The following table collects volume per atom and density of states near the Fermi level for 10 crystals that contain phosphorus. These are calculated values, obtained with GFN1-xTB using tblite.

| crystal | structure | volume per atom (Å³) | DOS within 0.2 eV of the Fermi level (states/eV per atom) |
|---|---|---|---|
| B3SbP4 | P-4m2 | 14.39 | 0.212 |
| InB3P4 | P-4m2 | 15.03 | 0.046 |
| AuB3P3 | Pm | 17.18 | 0.212 |
| B4AsPN2 | P1 | 10.21 | 0.212 |
| PdB3P3 | Amm2 | 16.42 | 0.103 |
| ScB4P5 | R3m | 13.40 | 0.964 |
| BP | WC type | 11.00 | 0.415 |
| AlB3PN3 | P3m1 | 8.63 | 0.059 |
| BP | rock salt | 10.58 | 0.384 |
| AlB4PN4 | R3m | 8.21 | 0.046 |

Knowing the density of states near the Fermi level of a crystal here tells us little about its volume per atom.